The values of volume per atom and density in the table come from LDA calculations in the unnamed plane-wave code on 11 crystals of four elements. Volumes from LDA tend to come out slightly smaller than measured ones, which makes the densities slightly too high.

```
crystal      structure  volume per atom (Å³)  density (g/cm³)
Ga2Au2Se3S        P3m1                 22.22              7.5
Ti2Sn2Pb3C3        R3m                 19.75              8.3
Ba2Cu3Cl2O4     I4/mmm                 18.10              5.0
CaTiSeO2          Pmm2                 15.22              4.3
CoPd2W2Si4        P3m1                 14.60              9.5
AlBPN            P-6m2                 13.99              2.5
La2ZnGaNi8       P-6m2                 13.87              8.8
In2NiCu7Ag2       Pmm2                 13.17             10.0
CoNi2RuSi8        P2/m                 13.00              5.3
Al8Co3Ni4Rh     P4/mmm                 11.40              6.6
Mn2CrGaN          Pmm2                 10.21              8.0
```

The volume per atom does not follow the density in any clear way here. The density in g/cm³ is 1.6605 times the mean atomic mass in u divided by the volume per atom in Å³. The 4 crystals that contain nickel have a mean volume per atom of 12.86 Å³, the others one of 16.30 Å³. The table places Ga2Au2Se3S at the top in volume per atom, with 22.22 Å³, and Mn2CrGaN at the bottom, with 10.21 Å³.